# Point defects in crystals that contain niobium: computed change in volume per atom and distance to the site's neighbours

The table lists 9 point defects in crystals that contain niobium. For each, it gives the change in volume per atom and distance to the site's neighbours. The values were calculated with PET-MAD-S 1.6 in UPET 0.3.1.

\begin{tabular}{lrrrr}
\hline
crystal & crystal structure & defect & change in volume (\%) & mean distance to neighbours (Å) \\
\hline
KNbO3 & R3m & Ta-doped, cell of 35 atoms & -0.328 & 1.90 \\
Nb2AlMo2C3 & P6\_3/mmc & 25\% W & -0.034 & 2.10 \\
TiTaNb2N4 & P3m1 & 6.25\% C, +1.5\% biaxial strain in the (0001) plane & -0.051 & 2.16 \\
Ti3Nb2CN4 & Cm & 16.7\% Ta & -0.104 & 2.19 \\
TaNbCN & Pmm2 & 12.5\% O & -0.036 & 2.28 \\
Ta2NbN3 & P3 & 8.33\% Sb & 2.104 & 2.32 \\
NbAs & I4\_1md & W-doped, cell of 36 atoms & -0.552 & 2.59 \\
NbSi2 & P6\_222 & 16.7\% Ta & -0.257 & 2.70 \\
TaNbAsP & Imm2 & 20\% Sn & 2.280 & 2.71 \\
\hline
\end{tabular}

We looked for a link between change in volume per atom and distance to the site's neighbours. The table showed none that was clear. Among the crystals that contain tantalum, 4 in all, the change in volume per atom averaged 1.074 %. The remaining crystals averaged −0.255 %.